## Density of states near the Fermi level and degree of spin polarisation near the Fermi level for crystals that contain antimony

For 13 crystals that contain antimony, the table lists density of states near the Fermi level and degree of spin polarisation near the Fermi level as calculated at the SCAN level in VASP. All structures used here had first been relaxed with PBEsol. The mean atomic mass column comes from the formula alone, not from the calculations.

| crystal | structure | DOS within 0.2 eV of the Fermi level (states/eV per atom) | degree of spin polarisation (%) | mean atomic mass (u) |
|---|---|---|---|---|
| Sr2CuSbO6 | Fm-3m | 0.18 | 60 | 46 |
| VSn2SbO6 | Pmm2 | 0.16 | 42 | 51 |
| VPb2SbO6 | Amm2 | 0.24 | 83 | 68 |
| VPb2SbO6 | Pmm2 | 0.15 | 69 | 68 |
| Co3Ni3Sb2 | P4mm | 0.84 | 29 | 75 |
| Ce2SbO2 | I4/mmm | 1.04 | 84 | 87 |
| Co3Pd3Sb2 | P4mm | 0.59 | 16 | 92 |
| CrSb2 | Pnnm | 0.30 | 31 | 99 |
| Cr3WSb4 | P2/m | 0.54 | 37 | 103 |
| Mn3WSb4 | P2/m | 0.45 | 10 | 104 |
| Fe3WSb4 | P2/m | 0.55 | 24 | 105 |
| La2CoCuSb4 | P-4m2 | 0.37 | 7 | 111 |
| Pt2Re2SnSb | R3m | 0.69 | 5 | 167 |

Where the degree of spin polarisation near the Fermi level is higher, the mean atomic mass tends to be lower. Ce2SbO2 and VSn2SbO6 go against this: Ce2SbO2 has the higher degree of spin polarisation near the Fermi level of the two (84 % against 42 %), yet its mean atomic mass is higher (87 u against 51 u). VPb2SbO6 (Amm2) and Sr2CuSbO6 likewise go against the tendency. Although VPb2SbO6 (Amm2) has the higher degree of spin polarisation near the Fermi level of the two, at 83 % versus 60 % for Sr2CuSbO6, its mean atomic mass of 68 u is higher than that of Sr2CuSbO6, which is 46 u. At the top end of degree of spin polarisation near the Fermi level is Ce2SbO2 with 84 %. At the bottom end is Pt2Re2SnSb with 5 %. Among the 5 entries that contain oxygen, the degree of spin polarisation near the Fermi level averages 68 %. The remaining crystals average 20 %.